Calculated volume per atom and maximum zone-centre phonon frequency without LO shift of crystals that contain sulfur

In this table you will find 10 crystals that contain sulfur. I computed their volume per atom and maximum zone-centre phonon frequency without LO shift with PBEsol, running the unnamed code.

<table>
<tr><th>crystal</th><th>structure</th><th>volume per atom (Å³)</th><th>max. phonon at Γ, no LO shift (cm⁻¹)</th></tr>
<tr><td>CaPdS2O</td><td>Cmcm</td><td>16.917</td><td>514.6</td></tr>
<tr><td>AlGaCu2S4</td><td>I-4</td><td>18.158</td><td>431.3</td></tr>
<tr><td>MgAu2SiSe3S</td><td>Cm</td><td>23.118</td><td>428.4</td></tr>
<tr><td>InAsS2</td><td>P-6m2</td><td>21.834</td><td>321.3</td></tr>
<tr><td>In2Cu2Te3S</td><td>C2</td><td>27.102</td><td>293.3</td></tr>
<tr><td>ZnPbS2</td><td>P-4m2</td><td>25.839</td><td>282.4</td></tr>
<tr><td>GdS</td><td>rock salt</td><td>21.065</td><td>282.0</td></tr>
<tr><td>ZnPbS2</td><td>R-3m</td><td>20.336</td><td>269.2</td></tr>
<tr><td>HgTe4S</td><td>Pmmn</td><td>29.788</td><td>207.8</td></tr>
<tr><td>Sn3Te2S</td><td>P-3m1</td><td>28.368</td><td>178.8</td></tr>
</table>

I find the highest maximum zone-centre phonon frequency without LO shift for CaPdS2O, at 514.6 cm⁻¹, and the lowest for Sn3Te2S, at 178.8 cm⁻¹. Where the volume per atom is larger, the maximum zone-centre phonon frequency without LO shift is mostly lower. I would point to MgAu2SiSe3S and ZnPbS2 (R-3m) as a case that goes against this. Although MgAu2SiSe3S has the larger volume per atom (23.118 Å³, compared with 20.336 Å³), its maximum zone-centre phonon frequency without LO shift (428.4 cm⁻¹) is higher than that of ZnPbS2 (R-3m) (269.2 cm⁻¹). Here is another case that does not fit. Compared with GdS, In2Cu2Te3S has the larger volume per atom, 27.102 Å³ against 21.065 Å³, and still its maximum zone-centre phonon frequency without LO shift is higher: 293.3 cm⁻¹ as opposed to 282.0 cm⁻¹. Of the crystals in the table, 3 contain tellurium. Their mean maximum zone-centre phonon frequency without LO shift is 226.6 cm⁻¹, against 361.3 cm⁻¹ for the remaining ones.